A table of films that contain cobalt with their electron affinity and ionisation energy

Here we collect 6 films that contain cobalt together with their electron affinity and ionisation energy. Every value was calculated with r2SCAN, using the unnamed code. The crystal structures used here had been relaxed beforehand with PBE.

\begin{tabular}{lrrrr}
\hline
crystal & crystal structure & film & electron affinity (eV) & ionisation energy (eV) \\
\hline
MgCoO2(100) & Pmn2\_1 & 8.2 Å & 3.101 & 3.982 \\
Na2FeCoF6(110) & C2/m & 8.9 Å & 3.770 & 4.035 \\
CoAgO2(11-20) & P6\_3/mmc & 4.3 Å & 4.739 & 4.817 \\
Cs3CoF6(110) & Fm-3m & 6.8 Å & 3.896 & 5.168 \\
Mg3Zn4Co2O9(010) & – & 15 Å, Co at the surface & 4.570 & 5.314 \\
CoF3(10-10) & R-3c & 7.4 Å & 7.692 & 8.670 \\
\hline
\end{tabular}

The electron affinity is largest for CoF3(10-10), at 7.692 eV, and smallest for MgCoO2(100), at 3.101 eV. If we compare two crystals, the one with the larger electron affinity will in most cases also have the higher ionisation energy. CoAgO2(11-20) and Cs3CoF6(110) go against the tendency. Although the electron affinity of CoAgO2(11-20) is larger (4.739 eV versus 3.896 eV), its ionisation energy is lower than that of Cs3CoF6(110) (4.817 eV versus 5.168 eV).